Computed density and maximum atomic spin moment of selected crystals of space group C2/m

For 9 crystals of space group C2/m, the density and maximum atomic spin moment given here were calculated with PBEsol, using Quantum ESPRESSO.

| crystal | density (g/cm³) | max. spin moment of an atom (μB) |
|---|---|---|
| V2TeSe | 7.1 | 1.863 |
| V3WO8 | 6.3 | 1.084 |
| CuCrO2 | 5.8 | 2.262 |
| Mn5O8 | 5.1 | 3.426 |
| Cr3S4 | 4.6 | 2.126 |
| V2Mn2O7 | 4.1 | 3.700 |
| Ca3MnO4 | 3.9 | 4.180 |
| CsCrCl3 | 3.6 | 3.310 |
| LiFeS2O8 | 3.1 | 3.791 |

Of all entries, the maximum atomic spin moment is largest for Ca3MnO4 and smallest for V3WO8, the values being 4.180 μB and 1.084 μB respectively. A tendency can be seen for the maximum atomic spin moment to be smaller in those crystals whose density is higher. The tendency does not hold for V2Mn2O7 and CsCrCl3. With a density of 4.1 g/cm³, V2Mn2O7 exceeds CsCrCl3 (3.6 g/cm³) in this respect, but its maximum atomic spin moment of 3.700 μB is larger than that of CsCrCl3, which is 3.310 μB. For the subset of 3 crystals that contain manganese, the average maximum atomic spin moment amounts to 3.769 μB, whereas the other crystals give an average of 2.406 μB.